# A survey of band gaps in crystals of space group Cmmm that contain oxygen

Calculations with r2SCAN+rVV10 in VASP supplied the band gaps for the 7 crystals of space group Cmmm that contain oxygen listed here. All structures entered the calculations already relaxed, the relaxation having been done with PBE. No calculation was needed for the mean atomic mass, which is fixed by the composition of each crystal.

```
crystal   band gap (eV)  mean atomic mass (u)
HfSiO4             2.39                  45.1
GeSnO4             1.30                  42.6
Re2MoO9            0.00                  51.0
W2MoO9             0.47                  50.6
ZrSiO4             1.91                  30.6
TiSiO4             1.49                  23.3
GePbS2O2           0.00                  62.7
```

Where the mean atomic mass is higher, the band gap is generally smaller. One departure from the rule concerns HfSiO4 and TiSiO4. Although HfSiO4 has the higher mean atomic mass (45.1 u, compared with 23.3 u), its band gap of 2.39 eV is larger than the 1.49 eV of TiSiO4. Averaged over the 3 crystals that contain silicon, the band gap is 1.93 eV. For the remainder, the average is 0.44 eV.